Computed surface energy, electron affinity, net spin moment per atom and ionisation energy for films that contain manganese

The table we put together listed the surface energy, electron affinity, net spin moment per atom and ionisation energy of 8 films that contain manganese, all calculated with PBEsol in GPAW.

| crystal | crystal structure | film | surface energy (J/m²) | electron affinity (eV) | net moment per atom (μB) | ionisation energy (eV) |
|---|---|---|---|---|---|---|
| MnWO4(001) | P2/c | 10.0 Å | 1.1 | 4.45 | 0.833 | 5.2 |
| Na2MnCl4(010) | Pbam | 5.9 Å | 0.3 | 3.29 | 0.714 | 5.1 |
| CsKMnH6(110) | F-43m | 12.0 Å | 0.1 | 3.13 | 0.333 | 5.0 |
| MnZnSe2(11-20) | P3m1 | 6.1 Å | 0.4 | 4.62 | 1.250 | 5.0 |
| MnZnTe2(11-20) | R3m | 4.3 Å | 0.3 | 4.24 | 1.250 | 4.8 |
| MnCdTeSe(11-20) | R3m | 8.7 Å | 0.3 | 4.45 | 1.250 | 4.7 |
| MnZnCdTe3(010) | Imm2 | 4.4 Å | 0.3 | 4.07 | 0.833 | 4.7 |
| YMnO3(100) | Pnma | 8.4 Å | 1.1 | 3.94 | 0.800 | 4.1 |

When we split the table, the 3 crystals that contain tellurium averaged a net spin moment per atom of 1.111 μB and the rest one of 0.786 μB. Crystals whose electron affinity was larger usually had a net spin moment per atom that was larger as well, with some exceptions. MnWO4(001) and MnZnTe2(11-20) were among the cases that broke the trend. With 4.45 eV, MnWO4(001) had an electron affinity that was larger than the 4.24 eV of MnZnTe2(11-20), and still its net spin moment per atom of 0.833 μB was smaller than the 1.250 μB of MnZnTe2(11-20).